We report the band gap and volume per atom of 9 crystals of space group P-43m, calculated at the LDA level with SIESTA. The mean atomic mass listed in the table is obtained from the composition alone and not from the calculations.

| crystal | mean atomic mass (u) | band gap (eV) | volume per atom (Å³) |
|---|---|---|---|
| Si5C3 | 22 | 0.0 | 12.4 |
| Si4GeC3 | 28 | 0.0 | 12.5 |
| Cu3Ag2Se4 | 80 | 0.0 | 21.0 |
| Ca4SiI3Br | 72 | 0.6 | 37.7 |
| Ti4PdPt3Si4 | 83 | 0.9 | 16.3 |
| Ag4SO | 80 | 0.9 | 20.3 |
| Cu4Br3Cl | 66 | 1.0 | 20.5 |
| Si3C5 | 18 | 1.3 | 9.1 |
| Cu4I3Cl | 84 | 1.3 | 24.1 |

Values of the volume per atom range from 9.1 Å³ for Si3C5 to 37.7 Å³ for Ca4SiI3Br. On the whole, the data show a positive tendency, with a larger volume per atom mostly found alongside a higher mean atomic mass.

One exception is Ti4PdPt3Si4 relative to Ca4SiI3Br. The mean atomic mass is 83 u for Ti4PdPt3Si4 and 72 u for Ca4SiI3Br, but the volume per atom of Ti4PdPt3Si4, 16.3 Å³, is smaller than the 37.7 Å³ of Ca4SiI3Br. Among the 3 crystals that contain carbon, the mean volume per atom is 11.3 Å³. The remaining crystals have a mean of 23.3 Å³.